**Calculated ionisation energy, minimum direct gap and electron affinity of films with (11-20) faces**

The table lists the ionisation energy, minimum direct gap and electron affinity of 9 films with (11-20) faces. All values were calculated with HSE06@PBE in GPAW 26.7.0. Before these calculations, all structures were relaxed with PBE.

```
crystal         crystal structure    film  ionisation energy (eV)  minimum direct gap (eV)  electron affinity (eV)
Al2GaP3(11-20)               P3m1   5.8 Å                    6.08                    1.336                     4.9
GaInN2(11-20)                 R3m  10.2 Å                    6.06                    1.442                     4.7
AlGaO3(11-20)                 R3c   9.9 Å                    8.41                    3.787                     4.6
ZnCdTe2(11-20)               P3m1   6.8 Å                    5.95                    2.580                     3.4
Al2O3(11-20)                 R-3c   9.6 Å                    8.30                    4.974                     3.3
Zn2TeS(11-20)                 R3m   4.1 Å                    6.42                    3.524                     2.9
Al2CO(11-20)                P-6m2   6.9 Å                    5.86                    3.509                     2.6
AlBiO3(11-20)                 R3c   5.4 Å                    6.14                    3.708                     2.4
Li3As(11-20)               P6/mmm   4.5 Å                    3.89                    1.921                     2.2
```

The largest minimum direct gap in the table belongs to Al2O3(11-20), at 4.974 eV. The smallest belongs to Al2GaP3(11-20), at 1.336 eV. As a rule, a higher ionisation energy goes with a larger minimum direct gap in this table. Compare Al2GaP3(11-20) with Al2CO(11-20). Al2GaP3(11-20) has an ionisation energy of 6.08 eV, Al2CO(11-20) one of 5.86 eV. Still, Al2GaP3(11-20) has a smaller minimum direct gap, with 1.336 eV against 3.509 eV. Al2GaP3(11-20) (6.08 eV) and AlBiO3(11-20) (6.14 eV) are close in ionisation energy. In minimum direct gap they are far apart, at 1.336 eV and 3.708 eV. Take the 4 crystals that contain oxygen. Their minimum direct gaps average 3.994 eV. The remaining crystals average 2.161 eV.